The following table contains calculated electronic permittivity and mean nearest-neighbour distance for 8 crystals of space group Cmc2_1 that contain oxygen. The calculations used r2SCAN as implemented in the unnamed code.

<table>
<tr><th>crystal</th><th>electronic relative permittivity</th><th>mean nearest-neighbour distance (Å)</th></tr>
<tr><td>Ti2N2O</td><td>5.517</td><td>1.8473</td></tr>
<tr><td>LuTaO4</td><td>4.415</td><td>1.9893</td></tr>
<tr><td>Li2SiO3</td><td>2.562</td><td>1.7176</td></tr>
<tr><td>Si2N2O</td><td>3.194</td><td>1.6631</td></tr>
<tr><td>ScTaO4</td><td>4.544</td><td>1.9512</td></tr>
<tr><td>YTaO4</td><td>4.422</td><td>1.9956</td></tr>
<tr><td>LaTaO4</td><td>4.692</td><td>2.0209</td></tr>
<tr><td>Ge2N2O</td><td>3.834</td><td>1.7836</td></tr>
</table>

The mean nearest-neighbour distance is largest for LaTaO4, at 2.0209 Å, and smallest for Si2N2O, at 1.6631 Å. Where the electronic permittivity is higher, the mean nearest-neighbour distance is mostly larger too. Although Ti2N2O has a higher electronic permittivity than YTaO4 (5.517 and 4.422), its mean nearest-neighbour distance of 1.8473 Å is smaller than the 1.9956 Å of YTaO4. Along ScTaO4 1.9512 Å, YTaO4 1.9956 Å, LaTaO4 2.0209 Å, one element descends its group, and each step raises the mean nearest-neighbour distance.